# Screening point defects in crystals that contain oxygen by change in volume per atom, substitution energy and distance to the site's neighbours

The change in volume per atom, substitution energy and distance to the site's neighbours shown below for 11 point defects in crystals that contain oxygen were calculated with PBEsol, with every run done in the unnamed plane-wave code.

```
crystal   crystal structure                                                            defect  change in volume (%)  substitution energy (eV)  mean distance to neighbours (Å)
PbSb2O6               P-31m                                         W-doped, cell of 54 atoms                 -0.08                    -1.734                            1.952
LaAlO3                 R-3c                                        Co-doped, cell of 40 atoms                  1.12                     6.537                            1.967
IrO2                   Pa-3                                        In-doped, cell of 24 atoms                  2.69                    -1.275                            2.131
Ta2O5                  Cmmm                                         V-doped, cell of 28 atoms                 -1.65                     2.364                            1.919
Mg3Zn2O5               R-3m                                         P-doped, cell of 40 atoms                  4.49                     7.101                            2.317
Al3GaO6                  R3                                        Zr-doped, cell of 40 atoms                  2.71                    -0.453                            2.127
NbAlO4                 Pbcn                                         N-doped, cell of 48 atoms                  0.45                     5.054                            2.034
ZnO                wurtzite                                        Co-doped, cell of 48 atoms                 -0.05                     1.968                            1.953
Pt2Bi2O7              Fd-3m                                        Cr-doped, cell of 44 atoms                 -1.11                    -3.664                            1.957
ThO2                 I4/mmm  N-doped, −2% biaxial strain in the (001) plane, cell of 24 atoms                  0.42                     5.767                            2.394
CaNi4O8                R-3m                                         N-doped, cell of 26 atoms                 -0.60                     2.670                            1.880
```

On the whole, the larger the change in volume per atom, the larger the distance to the site's neighbours. Zr-doped Al3GaO6 goes against the trend when set beside N-doped ThO2. Its change in volume per atom is larger, 2.71 % against 0.42 %, while its distance to the site's neighbours is smaller, 2.127 Å against 2.394 Å. Likewise, W-doped PbSb2O6 has a larger change in volume per atom than Cr-doped Pt2Bi2O7 (-0.08 % and -1.11 %), and yet the distance to the site's neighbours is smaller for W-doped PbSb2O6, with 1.952 Å as opposed to 1.957 Å for Cr-doped Pt2Bi2O7. N-doped ThO2 has the largest distance to the site's neighbours in the set, at 2.394 Å, while the smallest distance to the site's neighbours belongs to N-doped CaNi4O8, at 1.880 Å.

Here the defects carry no charge, and the energies refer to atoms taken from or given to the pure elements.